Listed below are the volume per atom, effective electron mass and band gap of 14 crystals that contain caesium. The values were calculated with GPAW 26.7.0 at the r2SCAN+D3(BJ) level.

```
crystal,structure,volume per atom (Å³),electron mass (mₑ),band gap (eV)
Cs2S,rutile,53.835,0.4,1.4
CsPbI3,cubic perovskite,49.696,0.2,1.6
CsPbI2Br,P4/mmm,47.054,0.2,1.6
CsSnI2Br,P4/mmm,44.746,0.1,0.4
Cs2SnI4BrCl,I4mm,40.999,0.3,0.7
CsPbBr3,cubic perovskite,40.959,0.2,1.9
CsPbCl3,cubic perovskite,35.695,0.3,2.3
CsRbH2,R-3m,28.863,0.5,2.8
Cs2CdCl2F2,P4/mmm,28.349,0.5,4.1
CsNaF2,P4/mmm,21.826,0.5,4.7
Cs2SnF6,Fm-3m,20.696,0.7,6.9
Cs2GeF6,Fm-3m,19.740,0.6,7.3
Cs2SiF6,Fm-3m,19.067,0.5,8.2
CsBe2BO3F2,R32,13.375,0.5,6.9
```

The largest band gap is found for Cs2SiF6 (8.2 eV), the smallest for CsSnI2Br (0.4 eV). As a general tendency, crystals whose volume per atom is larger have a smaller band gap. An exception is provided by CsPbI3 and Cs2SnI4BrCl: CsPbI3 has the larger volume per atom (49.696 Å³ against 40.999 Å³), yet its band gap is larger (1.6 eV against 0.7 eV).